### Films with (111) faces and their mean nearest-neighbour distance and surface energy

The table lists the mean nearest-neighbour distance and surface energy of 14 films with (111) faces. All values were calculated with LDA in GPAW.

```
crystal        crystal structure    film  mean nearest-neighbour distance (Å)  surface energy (J/m²)
CoSi2(111)              fluorite  15.3 Å                                 2.28                   1.76
SnF2(111)               fluorite  16.7 Å                                 2.32                   0.15
Al3Co(111)            Cu3Au type   8.6 Å                                 2.53                   1.01
Cs2GeCl6(111)              Fm-3m  11.4 Å                                 2.55                   0.13
Al2Au(111)          antifluorite  10.4 Å                                 2.56                   1.30
Cs2SnCl6(111)              Fm-3m   5.8 Å                                 2.66                   0.12
MnPt3(111)            Cu3Au type   6.7 Å                                 2.68                   2.21
Cs2TeCl6(111)              Fm-3m   5.8 Å                                 2.73                   0.12
LiCd(111)                  Fd-3m  11.2 Å                                 2.74                   0.74
Li3Sb(111)            Cu3Au type   4.7 Å                                 2.78                   0.44
Al(111)                      fcc   4.7 Å                                 2.82                   0.97
Te(111)                    Pm-3m  10.9 Å                                 3.05                   0.44
K2S(111)            antifluorite  16.6 Å                                 3.11                   0.23
K2Se(111)           antifluorite  12.9 Å                                 3.22                   0.22
```

K2Se(111) has the largest mean nearest-neighbour distance, with 3.22 Å. CoSi2(111) has the smallest, with 2.28 Å. In this table the surface energy and the mean nearest-neighbour distance show no clear relation.